Calculated values (PBEsol, GPAW) of the minimum direct gap and longitudinal speed of sound are listed for 14 crystals of four elements.

```
crystal,minimum direct gap (eV),longitudinal speed of sound (km/s)
Li3NbTe2S2 (Cmm2),1.181,2.4
GaInTl2Se4 (I-42m),0.290,2.7
TaCu3As2I2 (Cmm2),0.808,2.9
CsGeI2F (P4/mmm),0.511,3.2
CdPb2Te2S (P-3m1),0.598,3.2
Li2Ag2TeSe (P4mm),0.271,3.2
Cd4TeSe2S (Pm),0.220,3.6
Al2CuAgTe4 (I-4),1.058,3.9
Zn2CdHgS4 (P3m1),0.702,4.3
Ca4SbAsO (I4mm),1.248,5.3
K2MgH2F2 (I4/mmm),4.672,5.3
Ba2SrSO6 (Fm-3m),3.594,6.0
BaZr2PbO6 (P4/mmm),3.431,6.2
CaMgGe2O6 (R-3),4.050,7.0
```

Of all entries, CaMgGe2O6 has the highest longitudinal speed of sound and Li3NbTe2S2 the lowest: 7.0 km/s and 2.4 km/s. Crystals with a higher longitudinal speed of sound mostly have a larger minimum direct gap as well. Counterexample: Cd4TeSe2S and Li3NbTe2S2. Longitudinal speed of sound: 3.6 km/s and 2.4 km/s. Minimum direct gap: 0.220 eV and 1.181 eV. So Cd4TeSe2S has the higher longitudinal speed of sound and yet the smaller minimum direct gap. Of the crystals, 4 contain oxygen. Their mean longitudinal speed of sound is 6.1 km/s, against 3.5 km/s for the others.